Distance to the site's neighbours, change in volume per atom and substitution energy of lead-doped crystals

The table contains 9 lead-doped crystals together with their distance to the site's neighbours, change in volume per atom and substitution energy, which were calculated with PBE in the unnamed code.

| crystal | crystal structure | defect | mean distance to neighbours (Å) | change in volume (%) | substitution energy (eV) |
|---|---|---|---|---|---|
| Tl | hcp | Pb-doped, −1% biaxial strain in the (0001) plane, cell of 36 atoms | 3.5312 | -0.131 | 0.0 |
| YbBiSb | Amm2 | Pb-doped, cell of 36 atoms | 3.5027 | 0.456 | 0.3 |
| Nb6AlSiC4 | P-6m2 | Pb-doped, cell of 48 atoms | 3.0538 | 1.105 | 1.3 |
| Al2In3N5 | R3m | Pb-doped, cell of 40 atoms | 2.2476 | 1.194 | 2.1 |
| Zr3TiN4 | P4/mmm | Pb-doped, +0.75% biaxial strain in the (001) plane, cell of 32 atoms | 2.4461 | 1.273 | 7.1 |
| PtIrMo6 | Pm-3 | Pb-doped, cell of 32 atoms | 2.8703 | 1.320 | 2.4 |
| LiCoO2 | R-3m | Pb-doped, +2% biaxial strain in the (0001) plane, cell of 52 atoms | 2.1814 | 2.037 | 3.1 |
| GaInCdSe4 | I-4 | Pb-doped, cell of 35 atoms | 2.8245 | 2.856 | 1.4 |
| AlGa3As2P2 | Cm | Pb-doped, cell of 32 atoms | 2.7174 | 3.190 | 2.3 |

The highest substitution energy in the table was found for Pb-doped Zr3TiN4, at 7.1 eV, while the lowest substitution energy was that of Pb-doped Tl, at 0.0 eV. I found that a higher substitution energy usually went together with a smaller distance to the site's neighbours. An exception to this was Pb-doped PtIrMo6: its substitution energy (2.4 eV) was higher than that of Pb-doped Al2In3N5 (2.1 eV), but its distance to the site's neighbours (2.8703 Å) was larger than that of Pb-doped Al2In3N5 (2.2476 Å).